Calculations with PET-OMat-S in UPET provided the mean nearest-neighbour distance and density of 11 crystals of space group Pm that contain silicon, which are presented in the following table. These calculations do not indicate whether each crystal can be produced. Some of the crystals considered exist only on paper.

```
crystal,mean nearest-neighbour distance (Å),density (g/cm³)
Ge2SiN4,1.7967,4.5
ZrSiGe3SnN8,1.8527,4.9
Si6GeC5,1.8804,3.3
Si5Ge4Sn3C4,2.1190,4.9
CoNi3Si3Ge,2.2986,6.6
Ni2PdPtSi4,2.3500,8.0
CoPt3Si3Ge,2.3832,11.2
CoPtSiGe,2.3864,10.2
Ni2Pt2Si3Ge,2.3933,9.7
CoPd3Si3Ge,2.3949,7.6
NiPd2Pt5Si8,2.4148,10.3
```

Among the crystals in the table, CoPt3Si3Ge has the highest density, at 11.2 g/cm³, and Si6GeC5 has the lowest density, at 3.3 g/cm³. The data suggest a general tendency: where the density is higher, the mean nearest-neighbour distance is usually larger too. CoPt3Si3Ge and CoPd3Si3Ge go against this tendency. CoPt3Si3Ge has the higher density of the two (11.2 g/cm³ against 7.6 g/cm³). Yet its mean nearest-neighbour distance is smaller: 2.3832 Å against 2.3949 Å. A steady rise in density is seen when one element is exchanged for the one below it in its group: CoNi3Si3Ge 6.6 g/cm³, CoPd3Si3Ge 7.6 g/cm³, CoPt3Si3Ge 11.2 g/cm³.